**Table of band gaps for crystals that contain barium**

We calculated the band gaps of 9 crystals that contain barium with LAK, using VASP, and collected the results in the table below. The geometries come from an earlier relaxation with PBE. Unlike the other columns, the mean atomic mass is simply worked out from the formula.

```
crystal,structure,band gap (eV),mean atomic mass (u)
BaTiO3,R3m,3.1,47
Ba2HfTiO6,P4/mmm,2.3,60
BaLi2SnSe4,I-42m,2.3,73
Ba2ZrNbO6,P4/mmm,0.0,55
BaSrMgTeO6,F-43m,2.9,47
Cs2Ba2Br3Cl3,P-4m2,4.4,89
BaSi2,I4_1/amd,0.0,64
Ba2SrHfTi2O9,Cmmm,2.6,52
Ba3Hf2TaO9,P4/mmm,0.0,73
```

In this table there is no clear relation between the band gap and the mean atomic mass.